Below are 15 crystals of space group R3m that contain phosphorus with their formation energy, lattice parameter a and density. Each value was calculated in UPET 0.3.1 with PET-OMAD-S+D3(BJ).

| crystal | formation energy (eV/atom) | a (Å) | density (g/cm³) |
|---|---|---|---|
| AlIn4Sb3P2 | -0.01 | 4.291 | 5.311 |
| In2AsP | -0.13 | 4.188 | 5.359 |
| In5SbP4 | -0.09 | 4.185 | 5.190 |
| Al4In3As4P3 | -0.26 | 4.033 | 4.305 |
| AlGaIn2P4 | -0.27 | 3.965 | 4.215 |
| Ga5As4P | -0.28 | 3.931 | 5.250 |
| Ga3In2P5 | -0.25 | 3.929 | 4.569 |
| Al2AsP | -0.43 | 3.907 | 3.150 |
| Ga5In2P7 | -0.29 | 3.892 | 4.494 |
| Al4InP5 | -0.42 | 3.888 | 3.009 |
| Ga2AsP | -0.31 | 3.884 | 4.912 |
| Al2Ga3As2P3 | -0.37 | 3.880 | 4.069 |
| Al5AsP4 | -0.48 | 3.864 | 2.716 |
| WPBr | -0.20 | 3.171 | 9.032 |
| GaBPN | -0.54 | 3.170 | 4.554 |

As a rule of thumb, a larger lattice parameter a comes with a higher formation energy in this table. Some crystals do not follow it. One exception is Al2AsP. It has a larger lattice parameter a than WPBr (3.907 Å against 3.171 Å), but its formation energy is lower (-0.43 eV/atom against -0.20 eV/atom). Going down the group for one element, the lattice parameter a changes direction along the way: Al2AsP 3.907 Å, Ga2AsP 3.884 Å, In2AsP 4.188 Å. The lattice parameter a is almost equal for WPBr and GaBPN, at 3.171 Å and 3.170 Å. The formation energy is not: -0.20 eV/atom for WPBr, -0.54 eV/atom for GaBPN.